A comparison of longitudinal speed of sound and Debye temperature for crystals that contain zinc

The table below lists the longitudinal speed of sound and Debye temperature of 10 crystals that contain zinc, all of which were calculated with PBEsol in the unnamed plane-wave code.

```
crystal     structure  longitudinal speed of sound (km/s)  elastic Debye temperature (K)
ZnAg2SnS4       I-42m                               4.305                         233.70
MgZnSe2           R3m                               4.373                         249.15
Zn6Se5S          P31m                               4.506                         281.78
ZnCuAgSnS4        I-4                               4.666                         271.77
Zn2Sn2SbP3         C2                               4.732                         304.61
Cu2ZnSnS4       I-42m                               5.080                         318.60
Zn2CdO3        Cmc2_1                               5.269                         318.30
Mg2ZnCdO4        P3m1                               5.849                         372.29
MgZn2O3          P3m1                               6.356                         439.26
ZnBe6Ni          R-3m                               7.641                         697.01
```

- Crystals with a higher longitudinal speed of sound tend to have a higher Debye temperature as well, although this is a general tendency and not a strict rule.
- Not all crystals fit this pattern, as the case of ZnCuAgSnS4 and Zn6Se5S shows: the longitudinal speed of sound of ZnCuAgSnS4 is higher (4.666 km/s against 4.506 km/s), while its Debye temperature is lower (271.77 K against 281.78 K).
- Of all the crystals in the table, ZnBe6Ni has the highest Debye temperature at 697.01 K, while ZnAg2SnS4 has the lowest Debye temperature at 233.70 K.

Whether all of these crystals can be made is not something these calculations can show, and some of them are purely hypothetical.